## Crystals that contain manganese: net spin moment per atom, density of states near the Fermi level and degree of spin polarisation near the Fermi level

For 11 crystals that contain manganese, we calculated the net spin moment per atom, density of states near the Fermi level and degree of spin polarisation near the Fermi level. The calculations used r2SCAN and were carried out in VASP. The atomic positions and cells come from an earlier relaxation with LDA. The calculations did not produce the mean atomic mass. It follows from the formula of each crystal.

| crystal | structure | net moment per atom (μB) | DOS within 0.2 eV of the Fermi level (states/eV per atom) | mean atomic mass (u) | degree of spin polarisation (%) |
|---|---|---|---|---|---|
| MgMn2BiSb | P3m1 | 0.03 | 0.78 | 92.98 | 2.6 |
| TaMnAlRu | F-43m | 0.25 | 0.73 | 90.98 | 96.4 |
| Mn6ZnGaN2 | Fm-3m | 1.68 | 0.69 | 49.27 | 23.1 |
| LaMn2BiSb | P3m1 | 0.05 | 0.48 | 115.91 | 0.4 |
| Mn2Fe5Co3 | P4/mmm | 2.05 | 0.46 | 56.59 | 45.0 |
| MnFeNi6 | P4/mmm | 1.32 | 0.45 | 57.87 | 39.7 |
| MnSiSb2 | P3m1 | 0.95 | 0.38 | 81.64 | 29.4 |
| MnSe | rock salt | 2.31 | 0.36 | 66.95 | 7.1 |
| VMn2AuO4 | Pmmm | 1.45 | 0.34 | 52.72 | 58.1 |
| MnPdGe | P-62m | 1.17 | 0.25 | 78.00 | 9.5 |
| Mn2Co4GeSb | R-3m | 1.37 | 0.22 | 67.50 | 98.6 |

Look down the table, and a pattern appears. A larger net spin moment per atom generally goes with a lower mean atomic mass. The tendency does not hold for MnSe and VMn2AuO4. Of the two, MnSe has the larger net spin moment per atom, at 2.31 μB compared with 1.45 μB. But its mean atomic mass of 66.95 u is higher than the 52.72 u of VMn2AuO4. Split the table in two. The 4 crystals that contain antimony average 0.60 μB in net spin moment per atom, and the remaining ones average 1.46 μB.